The following table gives calculated values of change in volume per atom and maximum atomic spin moment for 7 point defects in crystals that contain arsenic. The calculations were carried out in VASP 6.6.1 at the PBEsol level.

| crystal | crystal structure | defect | change in volume (%) | max. spin moment of an atom (μB) |
|---|---|---|---|---|
| BaMn2As2 | I4/mmm | Sr-doped, cell of 25 atoms | -1.2 | 3.2 |
| RbFe2As2 | I4/mmm | Sr-doped, cell of 25 atoms | -2.8 | 1.5 |
| OsAs2 | Pnnm | Mn-doped, +0.5% biaxial strain in the (010) plane, cell of 24 atoms | -0.3 | 1.2 |
| InAs | zinc blende | 6.25% Nb | -0.5 | 1.1 |
| Al2In2Sb3As | Pmm2 | Ti-doped, cell of 32 atoms | -0.8 | 0.8 |
| Sr4As2O | I4/mmm | Ge-doped, cell of 35 atoms | 0.5 | 0.2 |
| Na3AsSe3 | R3c | Si-doped, cell of 28 atoms | 0.6 | 0.2 |

- The change in volume per atom of Si-doped Na3AsSe3, 0.6 %, is the largest in the set, whereas that of Sr-doped RbFe2As2, -2.8 %, is the smallest.
- The maximum atomic spin moment and the change in volume per atom broadly move in opposite directions, so that crystals whose maximum atomic spin moment is larger usually have a smaller change in volume per atom.
- One pair that departs from this trend is Mn-doped OsAs2 and Ti-doped Al2In2Sb3As. Although the maximum atomic spin moment of Mn-doped OsAs2 is larger (1.2 μB compared with 0.8 μB), its change in volume per atom of -0.3 % is larger than the -0.8 % found for Ti-doped Al2In2Sb3As.